The table below lists the change in volume per atom, substitution energy and distance to the site's neighbours of 11 point defects in crystals that contain silicon, as calculated with r2SCAN in the unnamed plane-wave code.

<table>
<tr><th>crystal</th><th>crystal structure</th><th>defect</th><th>change in volume (%)</th><th>substitution energy (eV)</th><th>mean distance to neighbours (Å)</th></tr>
<tr><td>Ni4Si3Ge</td><td>R3</td><td>Al-doped, cell of 32 atoms</td><td>-0.688</td><td>-1.719</td><td>2.4509</td></tr>
<tr><td>TaSiC2</td><td>P3m1</td><td>N-doped, cell of 48 atoms</td><td>-0.455</td><td>-1.000</td><td>1.9698</td></tr>
<tr><td>Sc4Ir7Si6</td><td>Im-3m</td><td>Hf-doped, cell of 34 atoms</td><td>0.024</td><td>0.166</td><td>2.8644</td></tr>
<tr><td>CdSiP2</td><td>I-42d</td><td>Sb-doped, cell of 32 atoms</td><td>3.077</td><td>2.282</td><td>2.5724</td></tr>
<tr><td>Y2Al3SiSn</td><td>Cm</td><td>Sb-doped, cell of 28 atoms</td><td>0.004</td><td>-0.276</td><td>2.9800</td></tr>
<tr><td>CoSi2</td><td>fluorite</td><td>Fe-doped, cell of 48 atoms</td><td>0.229</td><td>1.093</td><td>2.3003</td></tr>
<tr><td>MgSiO3</td><td>R-3</td><td>Sn-doped, cell of 70 atoms</td><td>2.700</td><td>7.216</td><td>2.3351</td></tr>
<tr><td>Ta2Si</td><td>I4/mcm</td><td>Pt-doped, cell of 24 atoms</td><td>1.412</td><td>0.389</td><td>2.6496</td></tr>
<tr><td>SnGeSiC</td><td>R3m</td><td>P-doped, cell of 28 atoms</td><td>3.822</td><td>-0.771</td><td>2.2482</td></tr>
<tr><td>TiSiGe</td><td>F222</td><td>Zn-doped, cell of 36 atoms</td><td>0.711</td><td>0.704</td><td>2.7437</td></tr>
<tr><td>SiSn2Pb</td><td>P2_1/m</td><td>Ga-doped, cell of 32 atoms</td><td>-2.066</td><td>-0.392</td><td>2.6101</td></tr>
</table>

The largest distance to the site's neighbours in the table belongs to Sb-doped Y2Al3SiSn, at 2.9800 Å, and the smallest to N-doped TaSiC2, at 1.9698 Å. In this table, distance to the site's neighbours and substitution energy show no clear relation to each other. Although Fe-doped CoSi2 and Sn-doped MgSiO3 are almost alike in distance to the site's neighbours (2.3003 Å against 2.3351 Å), they are clearly apart in substitution energy, with 1.093 eV and 7.216 eV.

Defect energies here refer to neutral defects, where atoms are exchanged with the pure elements.